### Calculated band gap and ionisation energy for films that contain hydrogen

The table lists band gap and ionisation energy for 9 films that contain hydrogen, all calculated with PBE in SIESTA. Before these calculations, the structures had been relaxed with PBEsol.

| crystal | crystal structure | film | band gap (eV) | ionisation energy (eV) |
|---|---|---|---|---|
| CuH(10-10) | wurtzite | 7.3 Å | 0.4 | 4.4 |
| Si3H(111) | – | 9 Å, H-capped, H at the surface | 1.1 | 4.8 |
| LaAlH6(11-20) | R-3m | 16.1 Å | 2.2 | 5.2 |
| AlH3(11-20) | R-3c | 8.8 Å | 2.2 | 6.5 |
| AlHO2(001) | Pa-3 | 11.9 Å | 4.3 | 7.0 |
| K2PtH4(100) | I4/mmm | 5.7 Å | 3.1 | 4.5 |
| CsKMnH6(110) | F-43m | 9.0 Å | 1.9 | 4.9 |
| MgZnHF3(110) | Cmcm | 13.5 Å | 5.5 | 7.7 |
| La4H3N3(100) | P2/m | 6.0 Å | 1.6 | 3.6 |

- The largest band gap was found for MgZnHF3(110), at 5.5 eV. The smallest band gap was that of CuH(10-10), at 0.4 eV.
- On the whole, a larger band gap went with a higher ionisation energy in this table.
- K2PtH4(100) and CsKMnH6(110) did not fit the tendency. K2PtH4(100) had the larger band gap, 3.1 eV against 1.9 eV, and still the lower ionisation energy, 4.5 eV against 4.9 eV.